Calculated defect formation energy, gap between filled and empty levels, outward shift of the neighbours and maximum shift of a host atom of point defects in crystals that contain titanium

Below are calculated values of defect formation energy, gap between filled and empty levels, outward shift of the neighbours and maximum shift of a host atom for 10 point defects in crystals that contain titanium. All calculations used PBE+D3(BJ) in VASP.

```json
[
  {"crystal": "TiSnS4", "crystal structure": "P-3m1", "defect": "Sn vacancy, cell of 23 atoms", "defect formation energy (eV)": 3.4, "gap between filled and empty levels (eV)": 0.3, "mean outward shift of neighbours (Å)": -0.280, "max. shift of a host atom (Å)": 1.75},
  {"crystal": "HfTiS4", "crystal structure": "P-3m1", "defect": "Ti-on-Hf antisite, cell of 24 atoms", "defect formation energy (eV)": 0.8, "gap between filled and empty levels (eV)": 0.1, "mean outward shift of neighbours (Å)": -0.075, "max. shift of a host atom (Å)": 0.08},
  {"crystal": "TiSnSe2S2", "crystal structure": "P3m1", "defect": "S-on-Se antisite (next to 3 Ti), cell of 24 atoms", "defect formation energy (eV)": -0.3, "gap between filled and empty levels (eV)": 0.1, "mean outward shift of neighbours (Å)": -0.036, "max. shift of a host atom (Å)": 0.04},
  {"crystal": "Hf2TiSe3S3", "crystal structure": "P3m1", "defect": "S-on-Se antisite (site 2 of 3), cell of 36 atoms", "defect formation energy (eV)": -0.6, "gap between filled and empty levels (eV)": 0.1, "mean outward shift of neighbours (Å)": -0.023, "max. shift of a host atom (Å)": 0.04},
  {"crystal": "TiS3", "crystal structure": "P2_1/m", "defect": "Ti vacancy, −1% biaxial strain in the (001) plane, cell of 31 atoms", "defect formation energy (eV)": 6.7, "gap between filled and empty levels (eV)": 0.0, "mean outward shift of neighbours (Å)": -0.017, "max. shift of a host atom (Å)": 0.23},
  {"crystal": "TiSn2Se5S", "crystal structure": "P3m1", "defect": "S vacancy, cell of 35 atoms", "defect formation energy (eV)": 1.6, "gap between filled and empty levels (eV)": 0.2, "mean outward shift of neighbours (Å)": 0.008, "max. shift of a host atom (Å)": 0.69},
  {"crystal": "Ti2BrN2Cl", "crystal structure": "R3m", "defect": "N-on-Cl antisite, cell of 24 atoms", "defect formation energy (eV)": 5.3, "gap between filled and empty levels (eV)": 0.1, "mean outward shift of neighbours (Å)": 0.038, "max. shift of a host atom (Å)": 0.26},
  {"crystal": "ZrHfTi2S8", "crystal structure": "P2/m", "defect": "Hf-on-Ti antisite (site 1 of 2), cell of 24 atoms", "defect formation energy (eV)": -0.9, "gap between filled and empty levels (eV)": 0.1, "mean outward shift of neighbours (Å)": 0.075, "max. shift of a host atom (Å)": 0.08},
  {"crystal": "TiSn2Se6", "crystal structure": "P-3m1", "defect": "Sn-on-Ti antisite, cell of 36 atoms", "defect formation energy (eV)": 2.2, "gap between filled and empty levels (eV)": 0.0, "mean outward shift of neighbours (Å)": 0.129, "max. shift of a host atom (Å)": 0.13},
  {"crystal": "TiPBr", "crystal structure": "P3m1", "defect": "Ti vacancy, cell of 26 atoms", "defect formation energy (eV)": 3.7, "gap between filled and empty levels (eV)": 0.2, "mean outward shift of neighbours (Å)": 0.343, "max. shift of a host atom (Å)": 1.20}
]
```

As a rule, the maximum shift of a host atom is larger for the crystals whose defect formation energy is higher. Compare the Ti vacancy in TiS3 and the Sn vacancy in TiSnS4. The defect formation energy is 6.7 eV for the Ti vacancy in TiS3 and 3.4 eV for the Sn vacancy in TiSnS4, and the maximum shift of a host atom is 0.23 Å for the Ti vacancy in TiS3 and 1.75 Å for the Sn vacancy in TiSnS4. The crystal with the higher defect formation energy thus has the smaller maximum shift of a host atom, against the tendency. The S-on-Se antisite in TiSnSe2S2 also runs against the tendency. Its defect formation energy is higher than that of the Hf-on-Ti antisite in ZrHfTi2S8 (-0.3 eV against -0.9 eV), yet its maximum shift of a host atom is smaller than that of the Hf-on-Ti antisite in ZrHfTi2S8 (0.04 Å against 0.08 Å). Of all entries, the Ti vacancy in TiS3 has the highest defect formation energy (6.7 eV). The lowest belongs to the Hf-on-Ti antisite in ZrHfTi2S8 (-0.9 eV).

Defect energies are for neutral defects, with atoms exchanged with the pure elements.